The table below lists the transverse speed of sound, shear modulus, elastic constant C13 and elastic constant C12 of 14 crystals of space group P4/mmm that contain nitrogen, as calculated with SevenNet-0 in SevenNet.

| crystal | transverse speed of sound (km/s) | shear modulus (GPa) | C13 (GPa) | C12 (GPa) |
|---|---|---|---|---|
| ZrVN2 | 3.307 | 71 | 177.22 | 311.3 |
| ZrHf2NbN4 | 2.954 | 92 | 175.02 | 278.4 |
| Fe2Rh2N | 2.456 | 55 | 162.34 | 226.8 |
| HfGeN2 | 2.639 | 68 | 154.96 | 194.3 |
| Nb2CN | 3.860 | 117 | 152.33 | 323.6 |
| Zr2SeN | 2.651 | 49 | 134.55 | 175.7 |
| Sc3InN4 | 4.418 | 105 | 130.19 | 109.2 |
| Zr2CN | 4.289 | 125 | 125.97 | 191.3 |
| ZrInCN | 3.692 | 102 | 124.53 | 134.1 |
| Cd2Fe6CN | 2.720 | 62 | 122.41 | 121.9 |
| Zr2SN | 2.839 | 51 | 116.62 | 199.4 |
| Cd2Co6CN | 2.713 | 67 | 110.01 | 115.3 |
| HfTiCN | 3.917 | 145 | 101.21 | 276.5 |
| Zr2TeN | 2.932 | 60 | 60.80 | 145.0 |

Looking down the column for transverse speed of sound, we find the highest value for Sc3InN4 (4.418 km/s) and the lowest for Fe2Rh2N (2.456 km/s). There is a tendency for transverse speed of sound and shear modulus to go together: a higher transverse speed of sound generally comes with a higher shear modulus. Not every pair fits, however. For Zr2SN and HfGeN2 the transverse speed of sound is 2.839 km/s and 2.639 km/s, and the shear modulus is 51 GPa and 68 GPa, so the higher transverse speed of sound here goes with the lower shear modulus. In the series Zr2SN 2.839 km/s, Zr2SeN 2.651 km/s, Zr2TeN 2.932 km/s, only one element changes, moving down its group, but the transverse speed of sound neither rises nor falls all the way.